# Crystals of space group Pm: minimum optical phonon frequency, mean nearest-neighbour distance, shear modulus and transverse speed of sound

The table below lists the minimum optical phonon frequency, mean nearest-neighbour distance, shear modulus and transverse speed of sound of 10 crystals of space group Pm, as calculated with Stillinger-Weber in LAMMPS.

| crystal | min. optical phonon at Γ (cm⁻¹) | mean nearest-neighbour distance (Å) | shear modulus (GPa) | transverse speed of sound (km/s) |
|---|---|---|---|---|
| Hg4Se3S | 46.55 | 2.586 | 20 | 1.57 |
| Zn2Hg2Te3S | 32.10 | 2.570 | 17 | 1.58 |
| ZnHg3SeS3 | 56.36 | 2.461 | 25 | 1.89 |
| Zn3HgTe2Se2 | 51.81 | 2.536 | 26 | 2.03 |
| Zn4Te3Se | 65.51 | 2.552 | 26 | 2.16 |
| Zn3Cd3Te4S2 | 50.78 | 2.549 | 26 | 2.19 |
| Zn5HgS6 | 60.34 | 2.355 | 26 | 2.32 |
| Cd4TeSeS2 | 69.61 | 2.571 | 31 | 2.40 |
| Zn6Te3Se2S | 62.46 | 2.477 | 33 | 2.48 |
| ZnCd3SeS3 | 88.72 | 2.455 | 39 | 2.81 |

In most cases, the crystals whose shear modulus is higher are also those whose transverse speed of sound is higher. The tendency does not hold in every case. Compare Hg4Se3S and Zn2Hg2Te3S: the former has the higher shear modulus (20 GPa against 17 GPa), but its transverse speed of sound is lower (1.57 km/s against 1.58 km/s). The shear modulus is highest for ZnCd3SeS3, which reaches 39 GPa, and lowest for Zn2Hg2Te3S, which has 17 GPa.